Computed density, band gap and volume per atom for a set of crystals of three elements

Using tblite 0.8.0 at the GFN1-xTB level, the density, band gap and volume per atom were computed for 9 crystals of three elements, and the table below reports them. Unlike the other columns, the mean atomic mass comes from the formula of each crystal rather than from the calculations.

| crystal | density (g/cm³) | band gap (eV) | volume per atom (Å³) | mean atomic mass (u) |
|---|---|---|---|---|
| Pt2SeS (P4/mmm) | 11.66 | 0.0 | 17.838 | 125.30 |
| PtW3S8 (P-6m2) | 8.22 | 0.0 | 16.880 | 83.59 |
| HfSi2N4 (Imma) | 6.95 | 0.8 | 9.927 | 41.53 |
| Si4SnC3 (Cm) | 3.88 | 0.0 | 14.303 | 33.39 |
| Si2SnN4 (Pm) | 4.67 | 1.5 | 11.719 | 32.99 |
| Si6PbC7 (R3m) | 4.53 | 1.4 | 12.028 | 32.84 |
| ScB5P6 (Amm2) | 2.57 | 0.0 | 15.360 | 23.74 |
| TiSi6C7 (R3m) | 3.16 | 0.4 | 11.275 | 21.46 |
| ScB3N4 (Pm) | 3.58 | 0.5 | 7.725 | 16.68 |

For most pairs of crystals in the table, the one whose volume per atom is larger has the smaller band gap. The comparison between Si2SnN4 and ScB3N4 departs from this pattern, since Si2SnN4 has the larger volume per atom, 11.719 Å³ against 7.725 Å³, while its band gap is larger, 1.5 eV against 0.5 eV. Another case that does not follow the tendency involves Si6PbC7 and TiSi6C7. The volume per atom of Si6PbC7 is larger (12.028 Å³ against 11.275 Å³), but its band gap of 1.4 eV is larger than that of TiSi6C7, which is 0.4 eV. If the crystals that contain silicon are taken separately, their 5 values of band gap average 0.8 eV, whereas the others average 0.1 eV.